Table of density of states near the Fermi level and work function for films with (10-11) faces

The table lists the density of states near the Fermi level and work function of 11 films with (10-11) faces. All values come from calculations with r2SCAN in the unnamed plane-wave code. Before these calculations, a relaxation with PBEsol fixed the crystal structures.

```
crystal             crystal structure                    film  DOS within 0.2 eV of the Fermi level (states/eV per atom)  work function (eV)
Ti9S2O7(10-11)                      –   7 Å, S at the surface                                                      0.614               4.322
TiO(10-11)                      P-62m                   7.1 Å                                                      0.434               3.468
Pt4Os(10-11)                     R-3m                   4.8 Å                                                      1.196               5.603
Ti9Se2O7(10-11)                     –  7 Å, Se at the surface                                                      0.651               4.464
IrRu(10-11)                     P-3m1                   9.1 Å                                                      1.198               4.956
NbCo6Ge6(10-11)                P6/mmm                  11.2 Å                                                      0.635               4.917
Ni2Cu3(10-11)                    R-3m                   8.6 Å                                                      0.816               4.686
Ti9N2O7(10-11)                      –   7 Å, N at the surface                                                      0.298               3.693
ZrCo6Si6(10-11)                P6/mmm                   7.3 Å                                                      0.665               5.017
Sn4As3(10-11)                    R-3m                   7.0 Å                                                      0.281               4.448
GeBi2Te2Se2(10-11)               R-3m                   7.1 Å                                                      0.374               4.886
```

The work function ranges from 3.468 eV for TiO(10-11) to 5.603 eV for Pt4Os(10-11). The table shows a tendency for the density of states near the Fermi level to be higher when the work function is larger. Sn4As3(10-11) runs against this trend. Its work function is larger than that of TiO(10-11) (4.448 eV against 3.468 eV), yet its density of states near the Fermi level is lower (0.281 states/eV per atom against 0.434 states/eV per atom). Compare IrRu(10-11) and NbCo6Ge6(10-11). Their work functions almost agree, 4.956 eV against 4.917 eV, but their densities of states near the Fermi level differ clearly, 1.198 states/eV per atom against 0.635 states/eV per atom. Averaged over the 4 crystals that contain oxygen, the work function is 3.987 eV. The remaining crystals average 4.930 eV.